Refractive index, bulk modulus and formation energy for a set of crystals that contain silver

For 6 crystals that contain silver, the table gives the refractive index, bulk modulus and formation energy as obtained from r2SCAN calculations carried out with the unnamed code. Calculations of this kind cannot tell us whether all of these crystals can actually be made, and some of them exist only on paper.

\begin{tabular}{lrrr}
\hline
crystal & long-wavelength refractive index & bulk modulus (GPa) & formation energy (eV/atom) \\
\hline
LiAgCl2 (Pmn2\_1) & 1.720 & 26.25 & -1.333 \\
AgBr (zinc blende) & 1.996 & 32.11 & -0.516 \\
Ag2H6SeSO10 (P1) & 1.636 & 32.12 & -0.924 \\
Zn2AlAgTe4 (I-42m) & 2.796 & 48.68 & -0.497 \\
GaAg2BSe4 (I-4) & 2.822 & 66.73 & -0.335 \\
AlAgS2 (P3m1) & 2.610 & 84.78 & -0.860 \\
\hline
\end{tabular}

If the crystals are compared in pairs, the one with the higher refractive index mostly has the higher bulk modulus too. LiAgCl2 and Ag2H6SeSO10 go against this trend. LiAgCl2 has the higher refractive index of the two (1.720 against 1.636), yet its bulk modulus, 26.25 GPa, is lower than that of Ag2H6SeSO10, 32.12 GPa. Of the crystals listed, AlAgS2 has the highest bulk modulus, 84.78 GPa, and LiAgCl2 the lowest, 26.25 GPa.